Calculated surface energy and work function of films with (001) faces

The following surface energy and work function of 9 films with (001) faces come from calculations I ran in CP2K 2026.2 with LDA.

| crystal | crystal structure | film | surface energy (J/m²) | work function (eV) |
|---|---|---|---|---|
| Ni(001) | fcc | 3.5 Å | 2.90 | 5.2 |
| MnP(001) | Pnma | 5.8 Å | 2.61 | 5.1 |
| Ti2N(001) | rutile | 7.5 Å | 3.26 | 3.2 |
| CuS2(001) | Pa-3 | 8.6 Å | 0.48 | 5.2 |
| ZrN(001) | rock salt | 13.8 Å | 1.79 | 2.7 |
| Ti2C(001) | Fd-3m | 6.4 Å | 2.36 | 4.0 |
| Al(001) | fcc | 8.0 Å | 1.10 | 4.4 |
| CoGe(001) | P2_13 | 7.0 Å | 1.70 | 4.5 |
| VSi2(001) | Fddd | 6.2 Å | 2.46 | 4.6 |

I see no clear relation between surface energy and work function in this table. Ti2N(001) has the highest surface energy in the table, at 3.26 J/m², and CuS2(001) the lowest, at 0.48 J/m².